**Values of elastic constant C33 and shear modulus for crystals that contain oxygen**

Each row of the table is one of 16 crystals that contain oxygen. The columns hold elastic constant C33 and shear modulus, and these were computed in GPAW with PBEsol.

| crystal | structure | C33 (GPa) | shear modulus (GPa) |
|---|---|---|---|
| Cu7AgO4 | R-3m | 106 | 3.20 |
| BBiO4 | I-4 | 29 | 12.03 |
| AgBiO2 | R-3m | 200 | 18.24 |
| LuTaO4 | I-4m2 | 196 | 32.59 |
| Bi2SeO2 | I4/mmm | 127 | 34.97 |
| HgAs2O6 | P-31m | 156 | 43.26 |
| LaCeO3 | P3m1 | 147 | 43.97 |
| SnO2 | I4_1/amd | 201 | 50.93 |
| BPO4 | I-4 | 158 | 59.13 |
| BaZrSeO2 | P4/mmm | 175 | 62.25 |
| CaMgGe2O6 | R-3 | 177 | 64.05 |
| SrHf2SnO6 | P4/mmm | 391 | 94.15 |
| BaSrZr2O6 | P4/mmm | 326 | 95.11 |
| Hf2SiGeO8 | I-4 | 359 | 100.50 |
| GeSnO4 | P-42_1m | 476 | 107.07 |
| ZnSiO3 | R3c | 382 | 144.26 |

The shear modulus and the elastic constant C33 tend to move together. A crystal with a higher shear modulus usually has a higher elastic constant C33 as well. Not every pair fits. Compare LaCeO3 (shear modulus 43.97 GPa, elastic constant C33 147 GPa) with AgBiO2 (shear modulus 18.24 GPa, elastic constant C33 200 GPa). The shear modulus is higher for LaCeO3, and yet the elastic constant C33 is lower. Another exception is BPO4 compared with LuTaO4. BPO4 has the higher shear modulus, 59.13 GPa against 32.59 GPa. Yet its elastic constant C33 is lower, 158 GPa compared with 196 GPa. It helps to look at a subset. Among the crystals, 3 contain bismuth. Their mean shear modulus is 21.75 GPa, against 69.27 GPa for the remaining ones.